# Films that contain aluminium: computed work function and surface energy

The table summarizes the work function and surface energy computed for 12 films that contain aluminium, using the PBEsol method as implemented in VASP 6.6.1.

| crystal | crystal structure | film | work function (eV) | surface energy (J/m²) |
|---|---|---|---|---|
| TiAl(010) | C2/m | 4.4 Å | 3.63 | 1.993 |
| ScAl(110) | CsCl type | 7.1 Å | 4.00 | 1.522 |
| Ti3Al2Ga(100) | C2/m | 16.9 Å | 4.02 | 2.270 |
| TiAl2Cu(110) | P4/mmm | 4.0 Å | 4.08 | 1.604 |
| Al3Ag(001) | C2/m | 14.4 Å | 4.17 | 1.046 |
| Al5Cd2(100) | I4/mmm | 4.4 Å | 4.30 | 0.949 |
| Al5CoNi2Rh2(100) | C2/m | 11.7 Å | 4.36 | 2.031 |
| AlCu2Ag2(11-20) | R3m | 7.0 Å | 4.36 | 1.197 |
| ScAlInN3(11-20) | P3m1 | 4.7 Å | 4.40 | 2.469 |
| Al3Cu2(101) | I4/mmm | 8.2 Å | 4.41 | 1.319 |
| Al3Ga2(010) | Immm | 6.2 Å | 4.49 | 0.800 |
| AlNi(100) | C2/m | 21.4 Å | 4.55 | 2.135 |

No clear relation between surface energy and work function is apparent in this set. Among the crystals listed, ScAlInN3(11-20) exhibits the highest surface energy, at 2.469 J/m², while Al3Ga2(010) exhibits the lowest, at 0.800 J/m². A close match in surface energy between TiAl(010) (1.993 J/m²) and Al5CoNi2Rh2(100) (2.031 J/m²) is not reflected in the work function, which amounts to 3.63 eV and 4.36 eV, respectively.